**Calculated effective hole mass, effective electron mass and minimum direct gap for crystals that contain barium**

The values in this table were calculated, not taken from elsewhere: effective hole mass, effective electron mass and minimum direct gap for 9 crystals that contain barium, from r2SCAN runs in Quantum ESPRESSO. All structures had been relaxed with PBEsol first, and the calculations here were done on those.

```
crystal    structure  hole mass (mₑ)  electron mass (mₑ)  minimum direct gap (eV)
BaNaP          P-62m             0.4                0.39                     1.21
BaMg2P2        P-3m1             0.4                0.40                     2.13
BaS        rock salt             0.6                0.43                     2.65
BaBrF         P4/nmm             1.1                0.50                     5.30
BaClF         P4/nmm             1.6                0.54                     5.96
BaO2          I4/mmm             2.8                0.55                     2.67
BaSrTi2O6       P4mm             1.2                0.63                     2.80
Ba2RuH6        Fm-3m             4.8                1.11                     2.43
BaPS3         P2_1/c             1.3                1.15                     3.47
```

For the 3 crystals that contain phosphorus, the effective hole mass averaged 0.7 mₑ, compared with 2.0 mₑ for the remaining ones. Crystals with a larger effective hole mass mostly had a larger effective electron mass as well. This did not hold for BaClF compared with BaSrTi2O6. With a larger effective hole mass of 1.6 mₑ against 1.2 mₑ, BaClF still had a smaller effective electron mass, 0.54 mₑ against 0.63 mₑ.